## Maximum atomic spin moments of crystals that contain cobalt

Here are 7 crystals that contain cobalt together with their maximum atomic spin moments. These values are calculated, not measured: the method is LDA, and the program is GPAW. A relaxation with PBE provided the crystal structures for these calculations. The mean atomic mass is not a result of the calculations. It follows directly from the chemical formula.

| crystal | mean atomic mass (u) | max. spin moment of an atom (μB) |
|---|---|---|
| Co3Ir (Cmmm) | 92.3 | 1.8 |
| Fe2CoPt (Amm2) | 91.4 | 2.7 |
| Mn2CoCuSb2 (R3m) | 79.3 | 3.6 |
| CoCu4Ag (Cm) | 70.2 | 1.4 |
| CoNiCu2 (Pmm2) | 61.2 | 1.6 |
| Sc2Co2SiSn (Fmm2) | 59.1 | 0.0 |
| Co3RuSi4 (R3) | 48.8 | 0.0 |

Now compare mean atomic mass with maximum atomic spin moment. On the whole, the crystals with a higher mean atomic mass are also the ones whose maximum atomic spin moment is larger. Compare Co3Ir and Mn2CoCuSb2. Co3Ir has the higher mean atomic mass, 92.3 u against 79.3 u. But its maximum atomic spin moment, 1.8 μB, is smaller than the 3.6 μB of Mn2CoCuSb2.